Calculated formation energy, mean nearest-neighbour distance and density for crystals that contain iodine

We calculate the formation energy, mean nearest-neighbour distance and density of 12 crystals that contain iodine with SevenNet-0, running SevenNet, and collect the results in this table. Unlike the other columns, the mean atomic mass follows from the formula rather than from the calculations.

```
crystal     structure  formation energy (eV/atom)  mean nearest-neighbour distance (Å)  density (g/cm³)  mean atomic mass (u)
CaI2             Pnnm                     -1.7509                               3.1393              3.8                  98.0
Na3I2Cl         P-3m1                     -1.5317                               3.0853              3.2                  59.7
Cs3SnPb2I9      P-3m1                     -1.1254                               3.4182              4.5                 138.3
K2ReI4Cl2      I4/mmm                     -0.9821                               2.8596              4.1                  93.7
Cs2HgPdI6      I4/mmm                     -0.9295                               3.0045              4.9                 133.4
K2AlAuI6       P4/mmm                     -0.9055                               3.0097              4.5                 106.4
Bi4AsIO4         C2/m                     -0.8705                               2.4763              8.9                 110.2
NaZnHI2          Pmmm                     -0.5374                               2.5937              4.6                  68.6
Cu5AuI6          P3m1                     -0.2335                               2.6327              6.1                 106.3
CuAg2TeS3I         Cm                     -0.1349                               2.4440              5.1                  78.7
NiPtAsI          P3m1                     -0.0764                               2.5577              9.5                 113.9
NiI         rock salt                      0.3465                               2.6949              7.9                  92.8
```

In most cases, a crystal whose formation energy is higher has a smaller mean nearest-neighbour distance. NiI breaks the pattern relative to Bi4AsIO4. Its formation energy is higher (0.3465 eV/atom against -0.8705 eV/atom), while its mean nearest-neighbour distance is larger (2.6949 Å against 2.4763 Å). The formation energy of K2AlAuI6 (-0.9055 eV/atom) is higher than that of K2ReI4Cl2 (-0.9821 eV/atom), and still the mean nearest-neighbour distance of K2AlAuI6, 3.0097 Å, is larger than the 2.8596 Å of K2ReI4Cl2. This pair also runs against the tendency. CuAg2TeS3I shows the smallest mean nearest-neighbour distance (2.4440 Å), while Cs3SnPb2I9 shows the largest (3.4182 Å).